The table lists the Fermi velocity and volume per atom of 8 crystals that contain titanium, all calculated with rSCAN in VASP 6.6.1.

```
crystal                mean Fermi velocity (×10⁵ m/s)  volume per atom (Å³)
TiAl3 (I4/mmm)                                   4.92                 15.62
TiSi (Cmmm)                                      4.87                 14.42
TiMo (Cmmm)                                      4.66                 15.78
HfTiN2 (P-6m2)                                   4.11                 10.52
TiB (Cmcm)                                       4.10                 10.55
TiTa (P-3m1)                                     3.06                 17.82
TiWN2 (P-6m2)                                    2.57                  9.91
TiRuSb (half-Heusler)                            2.43                 19.11
```

TiAl3 reaches the highest Fermi velocity in the table (4.92 ×10⁵ m/s), while TiRuSb has the lowest (2.43 ×10⁵ m/s). Knowing the volume per atom of a crystal here says little about its Fermi velocity.